## Table of films with (11-20) faces with their ionisation energy, surface energy and electron affinity

The table lists the ionisation energy, surface energy and electron affinity of 7 films with (11-20) faces, calculated with PBE in GPAW.

\begin{tabular}{lrrrrr}
\hline
crystal & crystal structure & film & ionisation energy (eV) & surface energy (J/m²) & electron affinity (eV) \\
\hline
ZnGeN2(11-20) & P3m1 & 9.6 Å & 5.133 & 1.030 & 5.1 \\
Al2GaSb3(11-20) & P3m1 & 6.6 Å & 4.812 & 0.538 & 4.7 \\
CdHgS2(11-20) & P3m1 & 6.3 Å & 5.966 & 0.254 & 4.3 \\
GaInAs2(11-20) & P3m1 & 10.5 Å & 5.001 & 0.389 & 4.2 \\
GeTe(11-20) & R3m & 16.9 Å & 4.760 & 0.254 & 4.1 \\
NaCrSe2(11-20) & R-3m & 7.6 Å & 4.165 & 0.612 & 4.1 \\
BaHfO2(11-20) & R3m & 5.6 Å & 2.221 & 0.084 & 2.1 \\
\hline
\end{tabular}

As a rule, the ionisation energy is higher where the electron affinity is larger. ZnGeN2(11-20) runs against this tendency: its electron affinity is larger than that of CdHgS2(11-20) (5.1 eV against 4.3 eV), yet its ionisation energy is lower (5.133 eV against 5.966 eV). Of all entries, ZnGeN2(11-20) has the largest electron affinity, at 5.1 eV, and BaHfO2(11-20) the smallest electron affinity, at 2.1 eV.